# Calculated formation energy and volume per atom for crystals that contain carbon

VASP was used to calculate the formation energy and volume per atom of 9 crystals that contain carbon with revTPSS, and the results were entered in the table. The column of mean atomic masses was obtained from the formulas, not from the calculations.

```
crystal  structure  formation energy (eV/atom)  mean atomic mass (u)  volume per atom (Å³)
W2C          P-31m                       −0.07                126.56                12.315
Ta2GaC    P6_3/mmc                       −0.63                110.91                14.008
HfWSiC         R3m                       −0.40                100.61                14.000
Ge8Sn3C         Pm                        0.22                 79.10                23.653
Zn2Ni6C      Fm-3m                       −0.20                 54.99                10.338
Si3PbC4       P3m1                        0.29                 42.44                12.114
Ti2VC3       P-3m1                       −0.86                 30.45                 9.642
SiC           P3m1                       −0.37                 20.05                10.332
SiC7         P-43m                        0.40                 14.02                 6.864
```

The table showed a tendency for crystals of larger volume per atom to have a higher mean atomic mass. The tendency did not hold for Ge8Sn3C and W2C. With a larger volume per atom (23.653 Å³ against 12.315 Å³), Ge8Sn3C nevertheless had the lower mean atomic mass of the two (79.10 u against 126.56 u).

Although the volume per atom of W2C (12.315 Å³) was close to that of Si3PbC4 (12.114 Å³), the mean atomic mass differed markedly between them, 126.56 u against 42.44 u. Ge8Sn3C showed the largest volume per atom in the table (23.653 Å³), while the smallest volume per atom, 6.864 Å³, was found for SiC7.